The following values of effective hole mass and volume per atom for 18 crystals that contain gallium are calculated, not measured. The calculations used PBE as implemented in VASP.

\begin{tabular}{lrr}
\hline
crystal & hole mass (mₑ) & volume per atom (Å³) \\
\hline
ScGa2InO6 (R3) & 2.0 & 11.3 \\
Ga2InB3N6 (P3m1) & 1.0 & 9.4 \\
Al5GaAs3P3 (Pmm2) & 0.3 & 22.2 \\
AlGa4SbP4 (Cm) & 0.3 & 22.4 \\
Al2Ga3BP6 (Cm) & 0.3 & 19.1 \\
Al2Ga2AsP3 (Amm2) & 0.2 & 21.5 \\
Y5GaN6 (P-6m2) & 0.3 & 16.5 \\
GaIn5P6 (P3m1) & 0.1 & 25.5 \\
GaInP2 (P-4m2) & 0.1 & 23.5 \\
Al3Ga3In2N8 (Cm) & 0.5 & 12.3 \\
Ga4As3P (P3m1) & 0.1 & 23.0 \\
Al2Ga3SbAs3P (Cm) & 0.1 & 24.3 \\
Ga5As2P3 (I-4m2) & 0.1 & 22.0 \\
ScAl2GaN4 (Cm) & 2.2 & 11.9 \\
Sc2AlGaO6 (R-3) & 1.2 & 10.6 \\
AlGaInP3 (Cc) & 0.2 & 22.5 \\
Sc3AlGa2B2N8 (C2) & 1.2 & 10.6 \\
Al2Ga3In3P8 (C2) & 0.2 & 22.8 \\
\hline
\end{tabular}

As a rule, though not always, a larger effective hole mass comes with a smaller volume per atom. The tendency does not hold for ScAl2GaN4 and Ga2InB3N6. Although ScAl2GaN4 has a larger effective hole mass (2.2 mₑ, against 1.0 mₑ for Ga2InB3N6), its volume per atom of 11.9 Å³ is larger than the 9.4 Å³ of Ga2InB3N6. Of the crystals listed, GaIn5P6 has the largest volume per atom (25.5 Å³) and Ga2InB3N6 the smallest (9.4 Å³).